**Potassium vacancies: maximum shift of a host atom and defect formation energy**

For 17 potassium vacancies, the maximum shift of a host atom and defect formation energy listed here were obtained from calculations with MACE-MPA-0, carried out in MACE 0.3.16.

```
crystal    crystal structure                                                              defect  max. shift of a host atom (Å)  defect formation energy (eV)
KMgBi                 P4/nmm                                         K vacancy, cell of 23 atoms                           0.09                         1.288
KLuS2                   R-3m                                         K vacancy, cell of 27 atoms                           0.09                         2.331
KNb2CuO6                 R32                                         K vacancy, cell of 39 atoms                           0.18                         2.040
KHgSb               P6_3/mmc                                         K vacancy, cell of 23 atoms                           0.11                         1.538
KBrO3                    R3m                                         K vacancy, cell of 44 atoms                           0.41                         3.621
KAgGeF6                F-43m                                         K vacancy, cell of 35 atoms                           0.45                         4.478
K2S             antifluorite                                         K vacancy, cell of 23 atoms                           0.23                         1.529
KTaO3       cubic perovskite                                         K vacancy, cell of 39 atoms                           0.03                         3.304
K3BrCl2                P-6m2                 K vacancy (next to 3 Br and 3 Cl), cell of 23 atoms                           0.43                         3.960
K2NbSbO6                Pmm2                                         K vacancy, cell of 39 atoms                           0.08                         3.985
KSnAs                 P6_3mc                                         K vacancy, cell of 23 atoms                           0.02                         1.243
CsKBr2                  R-3m                                         K vacancy, cell of 27 atoms                           0.36                         2.940
KMgAs                   Pmmn  K vacancy, −3% biaxial strain in the (100) plane, cell of 23 atoms                           0.15                         1.152
K3Ta2NbO9             P4/mmm                           K vacancy (site 2 of 2), cell of 29 atoms                           0.04                         3.572
K2MgZnF6               Fm-3m                                         K vacancy, cell of 29 atoms                           0.10                         5.039
KFe2As2               I4/mmm                                         K vacancy, cell of 24 atoms                           0.13                         1.526
K3Mn2Cl7              I4/mmm                          K vacancy (12-fold site), cell of 23 atoms                           0.12                         3.301
```

Comparison of the defect formation energy with the maximum shift of a host atom reveals no consistent tendency in either direction. Averaged over the 3 crystals that contain arsenic, the defect formation energy amounts to 1.307 eV. For the others, the average is 3.066 eV. At the upper end of the range in defect formation energy stands the K vacancy in K2MgZnF6, with 5.039 eV. At the lower end stands the K vacancy in KMgAs, with 1.152 eV. With respect to defect formation energy, the K vacancy in K3BrCl2 and the K vacancy in K2NbSbO6 are almost alike, at 3.960 eV and 3.985 eV. With respect to maximum shift of a host atom, they are not: 0.43 Å against 0.08 Å. The energies given here are for neutral defects and assume exchange of atoms with the pure elements.